### Results for films that contain zinc: electron affinity, minimum direct gap and ionisation energy

Entries: 17 films that contain zinc. Columns: electron affinity, minimum direct gap and ionisation energy, as calculated with HSE06@PBE in GPAW. Geometries come from an earlier relaxation with PBEsol.

\begin{tabular}{lrrrrr}
\hline
crystal & crystal structure & film & electron affinity (eV) & minimum direct gap (eV) & ionisation energy (eV) \\
\hline
MgZnHF3(110) & Cmcm & 13.5 Å & 2.091 & 7.1 & 9.224 \\
ZnSnO3(001) & C2/m & 11.8 Å & 5.899 & 3.3 & 9.142 \\
MgZn2CdS4(11-20) & P3m1 & 3.9 Å & 3.096 & 4.0 & 7.082 \\
MgZn3S4(100) & Pmn2\_1 & 9.6 Å & 3.007 & 3.9 & 6.949 \\
MgZnSe2(11-20) & – & 10 Å, Se at the surface & 3.345 & 3.3 & 6.614 \\
Zn2CdSeS2(100) & Imm2 & 3.9 Å & 3.163 & 3.3 & 6.503 \\
Zn2Cd2TeS3(11-20) & – & 8 Å, Te at the surface & 3.344 & 3.1 & 6.463 \\
ZnCdSe2(11-20) & R3m & 8.3 Å & 3.850 & 2.5 & 6.323 \\
ZnHgSeS(11-20) & R3m & 6.1 Å & 4.060 & 2.2 & 6.284 \\
MgZnTe2(11-20) & P3m1 & 8.8 Å & 3.011 & 3.1 & 6.079 \\
Zn5Te2S3(100) & C2 & 17.8 Å & 3.948 & 2.0 & 5.987 \\
Zn3Te2Se(10-10) & – & 11 Å, Se at the surface & 3.498 & 2.4 & 5.920 \\
MgZnO2(10-10) & R-3m & 4.3 Å & 3.014 & 2.5 & 5.533 \\
Zn5Si5Se2C5S3(11-20) & – & 8 Å, Se at the surface & 3.578 & 1.7 & 5.275 \\
Zn5Si5C5S3O2(11-20) & – & 8 Å, O at the surface & 3.680 & 1.4 & 5.076 \\
Zn5Si5Te2C5S3(11-20) & – & 8 Å, Te at the surface & 3.540 & 1.5 & 4.999 \\
NaZnAs(100) & P4/nmm & 10.3 Å & 3.280 & 0.8 & 4.102 \\
\hline
\end{tabular}

Where the minimum direct gap is larger, the ionisation energy is higher in most cases. The comparison between MgZnO2(10-10) and ZnHgSeS(11-20) breaks the pattern. The minimum direct gap is 2.5 eV for MgZnO2(10-10) and 2.2 eV for ZnHgSeS(11-20), but the ionisation energy of MgZnO2(10-10), 5.533 eV, is lower than the 6.284 eV found for ZnHgSeS(11-20). The ionisation energy is highest for MgZnHF3(110) and lowest for NaZnAs(100), at 9.224 eV and 4.102 eV. Of the entries, 3 contain carbon. Their ionisation energy averages 5.117 eV, that of the others 6.586 eV.